Using VASP 6.6.1 and PBE, we calculated the formation energy, density of states near the Fermi level and mean nearest-neighbour distance for 9 crystals that contain gallium, and the table shows the results. One property here is not a result of the calculations at all: the mean atomic mass follows from the formula alone.

| crystal | structure | mean atomic mass (u) | formation energy (eV/atom) | DOS within 0.2 eV of the Fermi level (states/eV per atom) | mean nearest-neighbour distance (Å) |
|---|---|---|---|---|---|
| AlGa3Bi4 | P-43m | 134.01 | 0.0232 | 0.08 | 2.79 |
| Ga2Pt | I4/mcm | 111.51 | -0.4642 | 0.39 | 2.66 |
| GaIn3Ag3Sb | Pm | 107.44 | 0.0404 | 0.37 | 2.84 |
| MnGaCuPt | F-43m | 95.82 | -0.3055 | 0.48 | 2.64 |
| Ga2In2Sb3P | R3m | 95.67 | -0.0874 | 0.09 | 2.67 |
| GaMo6P | Pm-3 | 84.55 | -0.1829 | 0.44 | 2.51 |
| TiGa6W | C2/m | 81.26 | -0.1410 | 0.28 | 2.68 |
| AlGa2 | I4/mmm | 55.48 | 0.0351 | 0.38 | 2.88 |
| AlGa2P3 | P-3m1 | 43.23 | -0.1135 | 0.49 | 2.55 |

A higher formation energy mostly comes with a larger mean nearest-neighbour distance. Not every crystal fits. GaMo6P has a formation energy of -0.1829 eV/atom and Ga2Pt one of -0.4642 eV/atom, so the formation energy of GaMo6P is higher. Yet the mean nearest-neighbour distance of GaMo6P is smaller: 2.51 Å against 2.66 Å. Of all the crystals here, AlGa2 has the largest mean nearest-neighbour distance (2.88 Å) and GaMo6P the smallest (2.51 Å).